### Calculated band gap, volume per atom and transverse speed of sound for crystals that contain oxygen

This table records the band gap, volume per atom and transverse speed of sound obtained for 8 crystals that contain oxygen. All values were calculated with PBEsol in VASP 6.6.1.

| crystal | band gap (eV) | volume per atom (Å³) | transverse speed of sound (km/s) |
|---|---|---|---|
| ScInSi2O7 (C2) | 3.587 | 11.8 | 4.0 |
| MgIn2O4 (spinel) | 1.902 | 12.8 | 3.2 |
| Ta2AlRhO8 (Imm2) | 0.825 | 10.7 | 3.6 |
| ZnTeO4 (P2/c) | 0.661 | 11.2 | 3.1 |
| GaInCu2O4 (P2/m) | 0.549 | 12.3 | 2.7 |
| ZnCu3O4 (Pm-3m) | 0.000 | 9.3 | 2.6 |
| TaNbO4 (Pmmm) | 0.000 | 11.7 | 3.6 |
| Zn4Te3O (P-43m) | 0.000 | 23.1 | 1.7 |

ScInSi2O7 had the highest transverse speed of sound in the table (4.0 km/s), and Zn4Te3O had the lowest transverse speed of sound (1.7 km/s). Crystals with a higher transverse speed of sound mostly had a larger band gap as well. Against this tendency, the band gap of TaNbO4 (0.000 eV) was smaller than that of ZnTeO4 (0.661 eV), even though its transverse speed of sound was higher (3.6 km/s against 3.1 km/s). The mean transverse speed of sound was 2.5 km/s for the 3 crystals that contain zinc, and 3.4 km/s for the rest.